## Values of formation energy, effective hole mass, minimum direct gap and effective electron mass for crystals that contain zinc

For each of 15 crystals that contain zinc, the table gives the formation energy, effective hole mass, minimum direct gap and effective electron mass as calculated with PBEsol in Quantum ESPRESSO.

| crystal | formation energy (eV/atom) | hole mass (mₑ) | minimum direct gap (eV) | electron mass (mₑ) |
|---|---|---|---|---|
| CsZnSb (P-6m2) | -0.38 | 0.11 | 0.6 | 0.05 |
| ZnTe (zinc blende) | -0.39 | 0.18 | 1.3 | 0.08 |
| Zn6CdO7 (Imm2) | -1.39 | 0.24 | 0.4 | 0.08 |
| MgZnTeSe (R3m) | -0.78 | 0.25 | 1.5 | 0.13 |
| Mg2ZnCdSe4 (Pm) | -0.90 | 0.29 | 1.3 | 0.12 |
| Zn3Cd3SeS5 (P3m1) | -0.68 | 0.33 | 1.1 | 0.12 |
| Zn5SeS4 (I-4m2) | -0.79 | 0.35 | 1.8 | 0.15 |
| ZnCd3S4 (Pm) | -0.66 | 0.36 | 1.2 | 0.13 |
| MgZnAl4Te8 (F-43m) | -0.42 | 0.41 | 0.8 | 0.61 |
| Zn3Be2Se2S3 (R3m) | -0.79 | 0.45 | 2.0 | 0.21 |
| Mg3Zn2CdS6 (P3m1) | -1.07 | 0.60 | 1.9 | 0.19 |
| Mg3Zn4CdO8 (Pm) | -1.84 | 0.68 | 0.9 | 0.20 |
| Sc3Zn2AlO8 (R-3m) | -2.89 | 0.93 | 3.2 | 0.38 |
| ZnCdCl4 (I-4) | -1.12 | 1.16 | 3.5 | 0.45 |
| MgZn2GeO4 (Ima2) | -1.51 | 2.23 | 1.2 | 0.79 |

A larger effective hole mass mostly goes with a lower formation energy in these crystals. An exception is MgZnAl4Te8: its effective hole mass is larger than that of Zn6CdO7 (0.41 mₑ against 0.24 mₑ), yet its formation energy is higher (-0.42 eV/atom against -1.39 eV/atom). Of the crystals listed, CsZnSb has the highest formation energy (-0.38 eV/atom) and Sc3Zn2AlO8 the lowest (-2.89 eV/atom). Averaged over the 4 crystals that contain oxygen, the formation energy is -1.91 eV/atom. The average over the others is -0.73 eV/atom.